# Computed shear modulus and linear thermal expansion coefficient at 300 K of selected crystals that contain strontium

The shear modulus and linear thermal expansion coefficient at 300 K in this table were calculated for 10 crystals that contain strontium with PET-OMAD-S. The calculations were run in UPET.

```
crystal	structure	shear modulus (GPa)	linear thermal expansion at 300 K (×10⁻⁶/K)
SrLi	CsCl type	7.63	29.02
SrCd2Ge2	I4/mmm	17.36	20.88
BaSrCd4As4	C2/m	27.44	15.61
Sr4Se3S	Pm-3m	28.58	15.53
SrCaZnN2	Cmcm	37.48	14.13
Sr5CaBi2N2	I4/mmm	42.22	11.57
SrCuP	P6_3/mmc	48.19	9.92
SrCaO2	P4/mmm	64.37	14.23
SrCaRu4P4	Cmmm	64.48	9.38
SrCo2Si2	I4/mmm	69.50	10.49
```

In general, the shear modulus tends to be lower where the linear thermal expansion coefficient at 300 K is larger, though not in every case. SrCaO2 goes against this trend. Its linear thermal expansion coefficient at 300 K is larger than that of Sr5CaBi2N2, 14.23 ×10⁻⁶/K against 11.57 ×10⁻⁶/K. Yet its shear modulus is higher, 64.37 GPa against 42.22 GPa.

The 4 crystals that contain calcium have a mean shear modulus of 52.14 GPa, and the others one of 33.12 GPa. Of all entries, SrLi has the lowest shear modulus at 7.63 GPa, and SrCo2Si2 the highest at 69.50 GPa. SrCaZnN2 and SrCaO2 differ little in linear thermal expansion coefficient at 300 K (14.13 ×10⁻⁶/K and 14.23 ×10⁻⁶/K) but clearly in shear modulus (37.48 GPa and 64.37 GPa).